Computed density and volume per atom of crystals of space group P4/nmm

This table holds calculated density and volume per atom for 9 crystals of space group P4/nmm. The calculations used PET-OMat-S and were run in UPET 0.3.1. The mean atomic mass column is derived from the formulas, not from the calculations.

```
crystal	mean atomic mass (u)	density (g/cm³)	volume per atom (Å³)
LiBeSb	46	4.2	17.97
KMgSb	62	3.1	32.62
BaNiS2	65	4.9	21.99
SrNi2As2	71	6.7	17.46
HfWO4	71	10.9	10.81
NaCuTe	71	5.2	22.93
LaMnSbO	83	6.0	22.94
SrPd2As2	90	7.3	20.49
SrPt2As2	126	10.2	20.53
```

At the top of the density range is HfWO4 with 10.9 g/cm³, and at the bottom is KMgSb with 3.1 g/cm³. Crystals with a higher mean atomic mass mostly have a higher density as well. LaMnSbO does not follow this: its mean atomic mass is higher than that of HfWO4 (83 u against 71 u), yet its density is lower (6.0 g/cm³ against 10.9 g/cm³). I find LaMnSbO to be less dense than HfWO4 although its atoms are heavier on average. The larger volume per atom accounts for this: 22.94 Å³ for LaMnSbO and 10.81 Å³ for HfWO4. Crystals that contain antimony (3 of them) average 4.4 g/cm³ in density, while the others average 7.5 g/cm³.